The following table contains the surface energy and mean nearest-neighbour distance of 17 films with (110) faces that contain nitrogen. These values were obtained by calculation with PET-OMat-S, run in UPET.

| crystal | crystal structure | film | surface energy (J/m²) | mean nearest-neighbour distance (Å) |
|---|---|---|---|---|
| AlN(110) | rock salt | 8.6 Å | 3.093 | 1.949 |
| BN(110) | zinc blende | 9.0 Å | 2.803 | 1.524 |
| TiN(110) | rock salt | 6.0 Å | 2.684 | 2.005 |
| V2N(110) | I4_1/amd | 5.6 Å | 2.681 | 1.902 |
| TiMoN(110) | Imma | 7.4 Å | 2.462 | 1.995 |
| YAl2N3(110) | Cmc2_1 | 10.0 Å | 1.563 | 1.932 |
| HfTiCN(110) | P4/mmm | 6.8 Å | 1.278 | 2.161 |
| ZrHfN2(110) | P4/mmm | 4.5 Å | 1.219 | 2.191 |
| ZrHfCrN3(110) | I4mm | 6.7 Å | 1.096 | 2.146 |
| HfTiCrN3(110) | I4mm | 4.3 Å | 1.040 | 2.049 |
| ZrTiN2(110) | P4/mmm | 8.8 Å | 1.040 | 2.136 |
| ZrTi2N2O(110) | I4mm | 4.4 Å | 0.950 | 2.107 |
| Y2Sc3N5(110) | I4/mmm | 4.7 Å | 0.942 | 2.178 |
| Sc2InN3(110) | I4/mmm | 9.2 Å | 0.927 | 2.219 |
| GdYN2(110) | P4/mmm | 7.3 Å | 0.927 | 2.385 |
| YScN2(110) | P4/mmm | 14.1 Å | 0.920 | 2.270 |
| BaLi4N2(110) | I4_1/amd | 5.5 Å | 0.828 | 1.993 |

A smaller mean nearest-neighbour distance was usually found in the crystals whose surface energy was higher. Compared with BaLi4N2(110), ZrHfN2(110) had a higher surface energy, 1.219 J/m² against 0.828 J/m², and yet a larger mean nearest-neighbour distance, 2.191 Å against 1.993 Å, contrary to the tendency.